## Calculated c-axis lattice thermal conductivity at 300 K, elastic constant C11, elastic constant C13 and band gap for crystals that contain germanium

For 9 crystals that contain germanium, the c-axis lattice thermal conductivity at 300 K, elastic constant C11, elastic constant C13 and band gap were calculated with PBEsol in VASP, and the results are collected below.

| crystal | c-axis lattice thermal conductivity at 300 K (W/(m K)) | C11 (GPa) | C13 (GPa) | band gap (eV) |
|---|---|---|---|---|
| LiAlGeO4 (I-4) | 15 | 82 | 57.2 | 3.98 |
| Cu2HgGeTe4 (I-42m) | 3 | 72 | 45.0 | 0.00 |
| MgGeP2 (I-42d) | 17 | 106 | 57.7 | 1.29 |
| ZnGeAs2 (I-42d) | 19 | 105 | 50.4 | 0.15 |
| MgGeN2 (P3m1) | 40 | 251 | 68.2 | 0.19 |
| LiGeBS4 (I-4) | 9 | 74 | 38.7 | 2.53 |
| GeO2 (I-42d) | 8 | 60 | 22.4 | 3.76 |
| GePbC2 (P-4m2) | 59 | 284 | 91.7 | 0.43 |
| Si4GeSn (I-4m2) | 17 | 152 | 52.2 | 0.18 |

The elastic constant C11 and the elastic constant C13 largely go together: a higher elastic constant C11 usually comes with a higher elastic constant C13. Not every pair fits, however. Compared with LiAlGeO4, ZnGeAs2 has the higher elastic constant C11, 105 GPa against 82 GPa, and still its elastic constant C13 of 50.4 GPa is lower than the 57.2 GPa of LiAlGeO4. The calculations treat all candidates alike, but they do not show whether each can be made, and some of these crystals are purely hypothetical.